Calculated formation energy and maximum atomic spin moment across crystals that contain europium

Calculations with PBE+U in VASP supplied the formation energy and maximum atomic spin moment shown here for 11 crystals that contain europium. The mean atomic mass needs no calculation beyond the formula itself.

| crystal | formation energy (eV/atom) | max. spin moment of an atom (μB) | mean atomic mass (u) |
|---|---|---|---|
| EuYGaSi3 (Pnma) | -0.46 | 6.67 | 66 |
| EuAl9Fe3 (C2/m) | -0.31 | 6.68 | 43 |
| EuPt2C2 (Fddd) | 0.33 | 6.69 | 113 |
| Eu2Rh5B4 (Fmmm) | -0.58 | 6.69 | 78 |
| Eu2Ga9Ir3 (Cmcm) | -0.56 | 6.70 | 108 |
| EuMgF4 (Cmcm) | -3.95 | 6.74 | 42 |
| Eu3CoSi2Ge (C2/m) | -0.46 | 6.75 | 92 |
| BaEu2Zr2Te7 (Cccm) | -1.38 | 6.75 | 126 |
| EuTl3Sb2As (P6_3/mmc) | -0.15 | 6.76 | 155 |
| SrEu2In4Sn (Cmcm) | -0.52 | 6.76 | 121 |
| Eu4MgPt (F-43m) | -0.41 | 6.84 | 138 |

Crystals with a larger maximum atomic spin moment mostly have a higher mean atomic mass as well, though not without exceptions. EuMgF4 and EuPt2C2 run against this tendency: EuMgF4 has the larger maximum atomic spin moment of the two (6.74 μB against 6.69 μB), yet its mean atomic mass is lower (42 u against 113 u). At 6.84 μB, the maximum atomic spin moment of Eu4MgPt is the largest listed. EuYGaSi3 sits at the other end with 6.67 μB.